### Results for crystals with the cubic Laves structure: mean nearest-neighbour distance and bulk modulus

For 10 crystals with the cubic Laves structure, the table gives the mean nearest-neighbour distance and bulk modulus as calculated with r2SCAN in VASP.

```
crystal  mean nearest-neighbour distance (Å)  bulk modulus (GPa)
CsSb2                                 3.5420                32.2
KSb2                                  3.4355                35.6
CsP2                                  3.1302                45.6
KAs2                                  3.1054                47.2
SrAl2                                 3.0868                51.7
MgCd2                                 3.0238                56.7
SrPd2                                 2.9419                91.3
YPt2                                  2.8605               178.7
ZrCr2                                 2.6519               192.2
HfW2                                  2.8367               235.1
```

Where the mean nearest-neighbour distance is larger, the bulk modulus is mostly lower. An exception is HfW2: its mean nearest-neighbour distance is larger than that of ZrCr2 (2.8367 Å against 2.6519 Å), yet its bulk modulus is higher (235.1 GPa against 192.2 GPa). The mean nearest-neighbour distance of CsSb2, 3.5420 Å, is the largest in the table, and that of ZrCr2, 2.6519 Å, is the smallest.